Point defects in crystals that contain germanium: outward shift of the neighbours and maximum gap near the Fermi level

GPAW was used with PBE for all entries. The table holds outward shift of the neighbours and maximum gap near the Fermi level. It covers 13 point defects in crystals that contain germanium.

| crystal | crystal structure | defect | mean outward shift of neighbours (Å) | max. gap near the Fermi level (eV) |
|---|---|---|---|---|
| Mg2SiGeN4 | Pc | Ge-on-Si antisite, cell of 32 atoms | 0.102 | 3.225 |
| Ge2SnTe3 | Cm | Ge vacancy (site 1 of 2), cell of 23 atoms | 0.070 | 0.570 |
| GeI2 | – | Ge vacancy, sheet, cell of 35 atoms | 0.061 | 2.214 |
| Si7Ge3 | Cm | Ge-on-Si antisite (site 4 of 7), cell of 30 atoms | 0.044 | 0.645 |
| SiGe | P3m1 | Ge-on-Si antisite (next to 1 Ge and 3 Si), cell of 24 atoms | 0.039 | 0.458 |
| Si3Ge5 | P3m1 | Ge-on-Si antisite (site 1 of 3), cell of 32 atoms | 0.038 | 0.228 |
| Ge2SnN4 | Imma | N vacancy (next to 3 Ge and 1 Sn), cell of 27 atoms | 0.013 | 0.390 |
| TiPtGe | half-Heusler | Ti vacancy, cell of 23 atoms | 0.004 | 0.484 |
| Si3GeC4 | P3m1 | C vacancy (site 4 of 4), cell of 31 atoms | 0.002 | 0.235 |
| SiGe5N8 | Pm | Ge vacancy (site 1 of 5), cell of 27 atoms | -0.012 | 1.323 |
| GeSb2Te4 | – | Sb-on-Te antisite (next to 3 Ge and 3 Sb), sheet, cell of 28 atoms | -0.058 | 0.486 |
| Si2GeN4 | Cc | N vacancy (site 1 of 4), cell of 27 atoms | -0.072 | 1.011 |
| GeC | – | C-on-Ge antisite, sheet, cell of 32 atoms | -0.367 | 1.657 |

The Ge-on-Si antisite in Mg2SiGeN4 has the largest maximum gap near the Fermi level in the table, at 3.225 eV. The Ge-on-Si antisite in Si3Ge5 has the smallest, at 0.228 eV. There is no clear trend between the maximum gap near the Fermi level and the outward shift of the neighbours. High and low values are mixed.